# Crystals that contain palladium compared by volume per atom, formation energy and density

I run PBEsol calculations in the unnamed plane-wave code for 7 crystals that contain palladium, and the table shows the resulting volume per atom, formation energy and density. The column with the mean atomic mass needs no calculation beyond the formula.

```
crystal           mean atomic mass (u)  volume per atom (Å³)  formation energy (eV/atom)  density (g/cm³)
TaNbPd2 (Pccm)                   121.7                16.144                       −0.33            12.52
ZrHfPd6 (P4/mmm)                 113.5                15.556                       −0.86            12.12
HfZnPd6 (P4/mmm)                 110.3                14.886                       −0.61            12.30
PdPt3Si4 (Cm)                    100.5                14.795                       −0.71            11.28
NiPdSi4 (P4/mmm)                  46.2                14.421                       −0.35             5.32
NiPd3Si3Ge (Pm)                   66.9                14.208                       −0.56             7.81
Ni5PdC2 (C2)                      53.0                10.080                        0.06             8.73
```

The density ranges from 5.32 g/cm³ for NiPdSi4 up to 12.52 g/cm³ for TaNbPd2. As a rule, though not a strict one, a crystal with a higher density also has a higher mean atomic mass.

Against this tendency, HfZnPd6 has a higher density than ZrHfPd6 (12.30 g/cm³ against 12.12 g/cm³) and yet a lower mean atomic mass (110.3 u against 113.5 u). The mean density is 7.29 g/cm³ among the crystals that contain nickel (there are 3) and 12.05 g/cm³ among the others.